# Calculated elastic constant C12, mean nearest-neighbour distance, elastic constant C13 and shear modulus of crystals that contain barium

The table below gives the elastic constant C12, mean nearest-neighbour distance, elastic constant C13 and shear modulus of 12 crystals that contain barium. All values were calculated with PBEsol in GPAW 26.7.0.

| crystal | C12 (GPa) | mean nearest-neighbour distance (Å) | C13 (GPa) | shear modulus (GPa) |
|---|---|---|---|---|
| BaSrZr2O6 (P4/mmm) | 79 | 2.246 | 77 | 95.11 |
| Ba2SrSi6 (P-3m1) | 46 | 2.684 | 34 | 38.33 |
| BaSi2 (P-3m1) | 38 | 2.702 | 35 | 37.84 |
| Ba2AuPtAs2 (P-6m2) | 71 | 2.827 | 33 | 32.61 |
| BaLi2S2 (P-3m1) | 20 | 2.573 | 28 | 27.01 |
| Ba2SnS3 (P-3m1) | 29 | 3.059 | 40 | 25.69 |
| BaCaF4 (R-3m) | 59 | 2.410 | 54 | 25.43 |
| BaTiF6 (R-3m) | 43 | 1.987 | 28 | 24.86 |
| BaNa2S2 (P-3m1) | 22 | 2.878 | 25 | 21.46 |
| BaCl2 (P-62m) | 33 | 3.115 | 27 | 15.76 |
| BaPbH6 (R-3m) | 16 | 2.040 | 6 | 12.57 |
| CsBa2AsBr2 (P-6m2) | 18 | 3.379 | 13 | 11.17 |

No crystal in the table exceeds the shear modulus of BaSrZr2O6, which is 95.11 GPa, and none falls below that of CsBa2AsBr2, which is 11.17 GPa. Crystals with a higher shear modulus mostly have a higher elastic constant C13 as well. One exception is Ba2SrSi6. Its shear modulus is higher than that of BaCaF4 (38.33 GPa against 25.43 GPa), and still its elastic constant C13, at 34 GPa, is lower than that of BaCaF4, at 54 GPa.